### Computed elastic constant C13 and maximum zone-centre phonon frequency without LO shift of crystals of space group P4/mmm

All 20 crystals of space group P4/mmm in the table were run through MACE 0.3.16 with MACE-MPA-0 to obtain their elastic constant C13 and maximum zone-centre phonon frequency without LO shift.

| crystal | C13 (GPa) | max. phonon at Γ, no LO shift (cm⁻¹) |
|---|---|---|
| Ca2InAuO4 | 5.9 | 528.6 |
| CuPbTe2 | 24.9 | 119.7 |
| Sc6ZnInC2 | 48.7 | 448.0 |
| Ba2ScBiO6 | 53.4 | 566.9 |
| Ga2Fe | 67.2 | 199.5 |
| Sr3Zr2SnO9 | 74.1 | 767.6 |
| La2AlBiO6 | 74.7 | 760.7 |
| Ti6ZnAlC2 | 79.3 | 579.4 |
| Ba2ZrHfO6 | 84.5 | 723.7 |
| Sr2TiSnO6 | 86.4 | 747.2 |
| Sr2Hf3PbO9 | 86.4 | 799.8 |
| Sr2ZrOsO6 | 98.1 | 729.3 |
| CaZrAl2O6 | 104.6 | 818.2 |
| BaHfAl2O6 | 106.6 | 841.7 |
| ZrVCN | 130.0 | 533.5 |
| LiFePt2 | 141.9 | 407.4 |
| Ni3RuSi8 | 154.0 | 337.2 |
| Fe5Co3Pt2 | 179.8 | 255.7 |
| Fe6CoPt5 | 181.0 | 241.2 |
| CoRu2Mo | 229.4 | 174.6 |

Looking down the maximum zone-centre phonon frequency without LO shift column, the values run from 119.7 cm⁻¹ for CuPbTe2 to 841.7 cm⁻¹ for BaHfAl2O6. For this set, maximum zone-centre phonon frequency without LO shift shows no obvious dependence on elastic constant C13. Those that contain oxygen, 10 in number, average a maximum zone-centre phonon frequency without LO shift of 728.4 cm⁻¹. For the other crystals the mean is 329.6 cm⁻¹.